The table lists the mean nearest-neighbour distance and minimum direct gap of 10 films with (010) faces, calculated with PBE in VASP.

```
crystal          crystal structure    film  mean nearest-neighbour distance (Å)  minimum direct gap (eV)
GaIn3Sb4(010)                   Cm   9.3 Å                                 2.78                     0.73
MgZnCd2Te4(010)                 Cm   6.9 Å                                 2.73                     1.70
BaSnS2(010)                 P2_1/c  12.5 Å                                 2.72                     1.87
LaSi(010)                     Pnma   4.0 Å                                 2.69                     0.42
La4S5O(010)                     Cm   6.4 Å                                 2.61                     2.14
La2S2O(010)                   Pnma   4.1 Å                                 2.49                     2.75
Ba2LaNbO6(010)                C2/m  12.3 Å                                 2.18                     2.49
Li2TaNbO6(010)                Amm2  13.3 Å                                 1.90                     3.32
NaAlO2(010)                 Pna2_1  10.6 Å                                 1.88                     3.08
AlAuC2N4(010)                 C2/m   4.8 Å                                 1.42                     2.59
```

A tendency is seen for the mean nearest-neighbour distance to be smaller where the minimum direct gap is larger. Against this tendency, the mean nearest-neighbour distance of MgZnCd2Te4(010) (2.73 Å) is larger than that of LaSi(010) (2.69 Å), even though the minimum direct gap of MgZnCd2Te4(010) (1.70 eV) is larger than that of LaSi(010) (0.42 eV). The largest mean nearest-neighbour distance in the table is found for GaIn3Sb4(010) (2.78 Å), the smallest for AlAuC2N4(010) (1.42 Å).